Results for crystals that contain titanium: degree of spin polarisation near the Fermi level, net spin moment per atom and volume per atom

The table below lists the degree of spin polarisation near the Fermi level, net spin moment per atom and volume per atom of 8 crystals that contain titanium. All values were calculated with PBEsol in VASP 6.6.1.

```
crystal       structure  degree of spin polarisation (%)  net moment per atom (μB)  volume per atom (Å³)
Ca2TiCrO6        P4/mmm                             99.7                       0.2                  10.9
La2TiMnO6         Fm-3m                             95.7                       0.1                  11.3
TiGaFe2         Heusler                             78.3                       0.2                  11.9
TiTaSi     half-Heusler                             34.8                       0.8                  18.7
Ti2CrC2N           I4mm                             25.1                       0.2                   9.2
TiRuBi2O6        P4/mmm                             13.5                       0.0                  12.0
HfTiAg3            P4mm                              4.5                       0.0                  17.3
TiCrO3              R-3                              1.7                       0.4                   9.8
```

Within this table, the volume per atom and the net spin moment per atom show no clear relation to each other.